Below are calculated values of the volume per atom and density for 7 crystals that contain manganese, obtained with revPBE+D3(BJ) in VASP 6.6.1. Unlike the other columns, the mean atomic mass comes straight from the chemical formula and was not calculated.

| crystal | structure | volume per atom (Å³) | mean atomic mass (u) | density (g/cm³) |
|---|---|---|---|---|
| MnSb | NiAs type | 18.87 | 88.3 | 7.8 |
| MnPt | P4/mmm | 14.54 | 125.0 | 14.3 |
| MnAs | NiAs type | 14.93 | 64.9 | 7.2 |
| MnO2 | P-3m1 | 10.79 | 29.0 | 4.5 |
| MnO | rock salt | 11.05 | 35.5 | 5.3 |
| MnS | zinc blende | 14.59 | 43.5 | 5.0 |
| MnS | rock salt | 15.82 | 43.5 | 4.6 |

At one end of the range sits MnPt, whose density is 14.3 g/cm³, and at the other end sits MnO2, with 4.5 g/cm³. As a rule, though not in every case, the crystals with a higher density are also those with a higher mean atomic mass. MnO and MnS (rock salt) go against this tendency: with a density of 5.3 g/cm³, MnO exceeds MnS (rock salt) (4.6 g/cm³) in this respect, yet its mean atomic mass, 35.5 u, is lower than that of MnS (rock salt), 43.5 u. The lower density of MnS (rock salt) compared with MnO comes from its larger volume per atom, 15.82 Å³ against 11.05 Å³. Since density is mean atomic mass over volume per atom, this more than makes up for the heavier atoms of MnS (rock salt).